For 9 niobium-doped crystals, the gap between filled and empty levels and maximum atomic spin moment were calculated with r2SCAN+D3(BJ), using the unnamed code, and the results are collected in the table.

```
crystal  crystal structure                      defect  gap between filled and empty levels (eV)  max. spin moment of an atom (μB)
LiTaO3                 R3c  Nb-doped, cell of 40 atoms                                      0.63                              0.88
InSe              P6_3/mmc  Nb-doped, cell of 32 atoms                                      0.56                              1.30
Zr3HfO8              P-4m2  Nb-doped, cell of 48 atoms                                      0.40                              0.47
Zr3TiO8              I-42m  Nb-doped, cell of 48 atoms                                      0.35                              0.42
GeO2                rutile  Nb-doped, cell of 24 atoms                                      0.21                              0.53
Ge3N4                 P31c  Nb-doped, cell of 28 atoms                                      0.11                              0.47
HfSe2            CdI2 type  Nb-doped, cell of 27 atoms                                      0.00                              0.54
SiS2             CdI2 type  Nb-doped, cell of 27 atoms                                      0.00                              0.51
ZnTe              wurtzite  Nb-doped, cell of 36 atoms                                      0.00                              1.97
```

Averaged over the 4 crystals that contain oxygen, the gap between filled and empty levels is 0.40 eV, and over the remaining ones it is 0.13 eV. Sorting by maximum atomic spin moment does not put the gap between filled and empty levels values into any recognisable order.